Crystals that contain nitrogen: minimum direct gaps

For 15 crystals that contain nitrogen I ran optB86b-vdW calculations in VASP. The table shows the resulting minimum direct gaps. The crystal structures come from a prior PBE relaxation. The mean atomic mass in the table is taken from the formula and is not a calculation result.

| crystal | minimum direct gap (eV) | mean atomic mass (u) |
|---|---|---|
| ScGa2N3 (P6_3mc) | 2.08 | 37.74 |
| Sc6InN7 (R-3m) | 1.17 | 34.47 |
| Ge3N4 (I-43d) | 1.55 | 39.13 |
| Sc6GaN7 (R-3m) | 1.15 | 31.25 |
| Si5GeN8 (Pm) | 4.05 | 23.22 |
| InAlN2 (I-42d) | 1.31 | 42.45 |
| Si3Ge3N8 (Imm2) | 2.07 | 29.59 |
| Hf5GeN8 (Pm) | 1.29 | 76.94 |
| Ge2SiN4 (I-42d) | 2.44 | 32.77 |
| InAlN2 (Pmc2_1) | 1.27 | 42.45 |
| TaNb2N3 (Cm) | 0.62 | 68.13 |
| AlBN2 (P3m1) | 4.94 | 16.45 |
| Ge2SiN4 (Cc) | 2.48 | 32.77 |
| Al4GaN5 (R3m) | 3.07 | 24.77 |
| Si2GeN4 (Imma) | 1.86 | 26.40 |

The minimum direct gap ranges from 0.62 eV for TaNb2N3 up to 4.94 eV for AlBN2. In general, the minimum direct gap goes down as the mean atomic mass goes up. Where the mean atomic mass is higher, the minimum direct gap tends to be smaller. I'd point to Ge3N4 and Sc6GaN7 as one exception. The mean atomic mass is 39.13 u for Ge3N4 and 31.25 u for Sc6GaN7, while the minimum direct gap is 1.55 eV for Ge3N4 and 1.15 eV for Sc6GaN7, so the minimum direct gap of Ge3N4 is larger despite its higher mean atomic mass. A further case is Ge2SiN4 (Cc) against Si2GeN4. Although Ge2SiN4 (Cc) has the higher mean atomic mass (32.77 u vs. 26.40 u), the minimum direct gap of Ge2SiN4 (Cc) is larger than that of Si2GeN4, 2.48 eV vs. 1.86 eV. The 3 crystals that contain indium have a mean minimum direct gap of 1.25 eV, the others one of 2.30 eV.